### Comparison of crystals of two elements by calculated maximum zone-centre phonon frequency without LO shift, minimum optical phonon frequency, Debye temperature and Poisson's ratio

The table collects the calculated maximum zone-centre phonon frequency without LO shift, minimum optical phonon frequency, Debye temperature and Poisson's ratio of 9 crystals of two elements, obtained with MEAM as implemented in LAMMPS 22 Jul 2025.

```json
[
  {"crystal": "Cu3Pt2", "structure": "R-3m", "max. phonon at Γ, no LO shift (cm⁻¹)": 210.22, "min. optical phonon at Γ (cm⁻¹)": 55.3, "elastic Debye temperature (K)": 277.36, "Poisson's ratio": 0.367},
  {"crystal": "CoCu", "structure": "NiAs type", "max. phonon at Γ, no LO shift (cm⁻¹)": 231.48, "min. optical phonon at Γ (cm⁻¹)": 86.4, "elastic Debye temperature (K)": 411.27, "Poisson's ratio": 0.345},
  {"crystal": "FePd3", "structure": "Pmmn", "max. phonon at Γ, no LO shift (cm⁻¹)": 197.09, "min. optical phonon at Γ (cm⁻¹)": 88.2, "elastic Debye temperature (K)": 284.34, "Poisson's ratio": 0.376},
  {"crystal": "MnCo3", "structure": "P-6m2", "max. phonon at Γ, no LO shift (cm⁻¹)": 263.55, "min. optical phonon at Γ (cm⁻¹)": 96.1, "elastic Debye temperature (K)": 427.76, "Poisson's ratio": 0.330},
  {"crystal": "Fe7Ni2", "structure": "P-31m", "max. phonon at Γ, no LO shift (cm⁻¹)": 250.52, "min. optical phonon at Γ (cm⁻¹)": 97.2, "elastic Debye temperature (K)": 371.70, "Poisson's ratio": 0.367},
  {"crystal": "MnFe2", "structure": "Fmmm", "max. phonon at Γ, no LO shift (cm⁻¹)": 246.88, "min. optical phonon at Γ (cm⁻¹)": 102.2, "elastic Debye temperature (K)": 450.78, "Poisson's ratio": 0.301},
  {"crystal": "Al3Co", "structure": "Cu3Au type", "max. phonon at Γ, no LO shift (cm⁻¹)": 399.94, "min. optical phonon at Γ (cm⁻¹)": 190.2, "elastic Debye temperature (K)": 521.39, "Poisson's ratio": 0.282},
  {"crystal": "TiNi3", "structure": "Cu3Au type", "max. phonon at Γ, no LO shift (cm⁻¹)": 308.49, "min. optical phonon at Γ (cm⁻¹)": 199.5, "elastic Debye temperature (K)": 450.49, "Poisson's ratio": 0.304},
  {"crystal": "FeNi3", "structure": "Cu3Au type", "max. phonon at Γ, no LO shift (cm⁻¹)": 304.79, "min. optical phonon at Γ (cm⁻¹)": 207.6, "elastic Debye temperature (K)": 492.31, "Poisson's ratio": 0.281}
]
```

The maximum zone-centre phonon frequency without LO shift is highest for Al3Co (399.94 cm⁻¹) and lowest for FePd3 (197.09 cm⁻¹). In most cases, the maximum zone-centre phonon frequency without LO shift is higher where the minimum optical phonon frequency is higher. An exception to this tendency is provided by MnFe2 and MnCo3: MnFe2 has the higher minimum optical phonon frequency of the two (102.2 cm⁻¹ against 96.1 cm⁻¹), yet its maximum zone-centre phonon frequency without LO shift (246.88 cm⁻¹) is lower than that of MnCo3 (263.55 cm⁻¹).